Band gap and effective electron mass for crystals that contain sodium: calculated values

Below, the band gap and effective electron mass are listed for 8 crystals that contain sodium. These values were obtained from calculations with rSCAN in VASP. Before these calculations, the structures were relaxed with PBEsol.

```
crystal,structure,band gap (eV),electron mass (mₑ)
NaLi3Nb4O12,R3,3.703,1.5
NaCrO2,C2/m,2.575,1.2
Na3LiNb4O12,R3,3.333,1.1
K3NaS2O8,P-3m1,6.276,0.5
NaZr2BiO6,P4/mmm,2.373,0.4
K3NaBr2O,I4mm,1.456,0.4
K2Na2Br2O,I4/mmm,1.571,0.4
KNa3Br2O,Immm,1.823,0.4
```

A mean effective electron mass of 0.4 mₑ is found for the 4 crystals that contain potassium, compared with 1.1 mₑ for the rest. Where the effective electron mass is larger, the band gap is mostly larger too. An exception is seen with NaCrO2 and K3NaS2O8: NaCrO2 has the larger effective electron mass (1.2 mₑ against 0.5 mₑ), yet its band gap (2.575 eV) is smaller than that of K3NaS2O8 (6.276 eV).